## Crystals that contain zinc: volume per atom and density

Calculated volume per atom and density are tabulated for 16 crystals that contain zinc. Calculations were done with r2SCAN in VASP. The mean atomic mass is not a calculated result. It follows from the formula.

| crystal | structure | volume per atom (Å³) | density (g/cm³) | mean atomic mass (u) |
|---|---|---|---|---|
| ZnO | R-3m | 9.78 | 6.9 | 41 |
| ZnGa2O4 | spinel | 10.38 | 6.1 | 38 |
| ZnH4C4O4 | C2 | 10.79 | 2.1 | 14 |
| ZnO | P6_3/mmc | 11.38 | 5.9 | 41 |
| Zn2C | antifluorite | 11.46 | 6.9 | 48 |
| ZnO | P6_3mc | 11.86 | 5.7 | 41 |
| MgZn7O8 | P3m1 | 11.86 | 5.3 | 38 |
| LaZn2Re2 | I4/mmm | 18.25 | 11.7 | 128 |
| ZnSe | rock salt | 18.81 | 6.4 | 72 |
| ZnS | Cm | 19.60 | 4.1 | 49 |
| ZnSe2 | Pa-3 | 20.91 | 5.9 | 74 |
| GdZn | CsCl type | 23.03 | 8.0 | 111 |
| Cu2ZnSnSe4 | I-42m | 23.10 | 5.6 | 78 |
| ZnCd3Ni | Pm-3m | 23.67 | 6.5 | 92 |
| KZn | Fd-3m | 30.65 | 2.8 | 52 |
| Cs4Zn | Pm-3m | 91.27 | 2.2 | 119 |

A higher mean atomic mass mostly goes with a larger volume per atom here. Compare LaZn2Re2 (mean atomic mass 128 u, volume per atom 18.25 Å³) with KZn (mean atomic mass 52 u, volume per atom 30.65 Å³). LaZn2Re2 has the higher mean atomic mass, yet the smaller volume per atom.